# Maximum zone-centre phonon frequency without LO shift, minimum optical phonon frequency and density of elemental crystals

Each row is one of 11 elemental crystals, with its calculated maximum zone-centre phonon frequency without LO shift, minimum optical phonon frequency and density. The method was r2SCAN, and the program was GPAW.

```
crystal  structure  max. phonon at Γ, no LO shift (cm⁻¹)  min. optical phonon at Γ (cm⁻¹)  density (g/cm³)
Bi        I4_1/amd                                    69                             45.2           10.369
Bi            R-3m                                   113                             86.9            9.460
In             hcp                                   117                             30.3            7.281
Sb            R-3m                                   156                            111.0            6.463
Zr             hcp                                   144                             89.3            6.450
Sn            Ia-3                                   171                             43.8            6.165
Te          P3_121                                   141                             83.9            5.883
Si             R-3                                   479                            152.2            2.556
Si            Ia-3                                   457                            172.7            2.531
Mg             hcp                                   265                            137.1            1.786
Li             hcp                                   323                            122.4            0.546
```

Crystals with a higher density tend to have a lower maximum zone-centre phonon frequency without LO shift. Sb breaks the tendency. With 6.463 g/cm³, its density is higher than the 5.883 g/cm³ of Te. Its maximum zone-centre phonon frequency without LO shift of 156 cm⁻¹ is higher than the 141 cm⁻¹ of Te. The highest density belongs to Bi (I4_1/amd) (10.369 g/cm³), and the lowest density to Li (0.546 g/cm³).